### Point defects in crystals that contain tellurium: maximum shift of a host atom, defect formation energy and outward shift of the neighbours

For 13 point defects in crystals that contain tellurium, the table reports the maximum shift of a host atom, defect formation energy and outward shift of the neighbours, computed at the MACE-MPA-0 level in MACE 0.3.16.

| crystal | crystal structure | defect | max. shift of a host atom (Å) | defect formation energy (eV) | mean outward shift of neighbours (Å) |
|---|---|---|---|---|---|
| GaInTe2 | – | In vacancy (site 2 of 2), sheet, cell of 35 atoms | 1.00 | 2.208 | 0.08 |
| Cd8Te6SeS | Pmm2 | Te vacancy (site 3 of 3), cell of 31 atoms | 0.88 | 2.439 | −0.12 |
| MoTeSe | – | Se-on-Mo antisite, sheet, cell of 36 atoms | 0.44 | 3.219 | 0.14 |
| GeSb2Te4 | – | Sb vacancy (site 1 of 2), sheet, cell of 27 atoms | 0.43 | 0.727 | −0.07 |
| Zn2TeSe | P3m1 | Zn vacancy (site 5 of 6), cell of 35 atoms | 0.21 | 2.131 | −0.18 |
| SrRuTeO6 | P312 | O vacancy, cell of 26 atoms | 0.20 | 2.921 | −0.05 |
| GeSb2Te3Se | – | Ge vacancy, sheet, cell of 27 atoms | 0.18 | 1.024 | −0.08 |
| MgZnTe2 | P3m1 | Zn vacancy (site 2 of 2), cell of 31 atoms | 0.17 | 1.889 | −0.11 |
| LaTe3 | – | La vacancy, sheet, cell of 31 atoms | 0.17 | 1.374 | −0.04 |
| Pb4TeSeS2 | R3m | Te-on-S antisite (site 2 of 2), cell of 32 atoms | 0.15 | 0.427 | 0.14 |
| Sb2Te2Se | – | Te-on-Se antisite, sheet, cell of 35 atoms | 0.05 | 0.114 | 0.03 |
| CuBiTeO | P4/nmm | Bi-on-Te antisite, cell of 32 atoms | 0.04 | 1.221 | 0.04 |
| SnTe | R-3m | Te-on-Sn antisite, +0.75% biaxial strain in the (0001) plane, cell of 32 atoms | 0.02 | 0.450 | −0.02 |

Crystals with a larger maximum shift of a host atom tend to have a higher defect formation energy as well, although the relation is not strict. The Sb vacancy in GeSb2Te4 and the Zn vacancy in MgZnTe2 run against the tendency: with a maximum shift of a host atom of 0.43 Å against 0.17 Å, the Sb vacancy in GeSb2Te4 has the larger maximum shift of a host atom, whereas its defect formation energy, 0.727 eV against 1.889 eV, is lower. Within the table, the maximum shift of a host atom is largest for the In vacancy in GaInTe2, at 1.00 Å, and smallest for the Te-on-Sn antisite in SnTe, at 0.02 Å. Each defect is neutral. The reference for its energy is the exchange of atoms with the pure elements.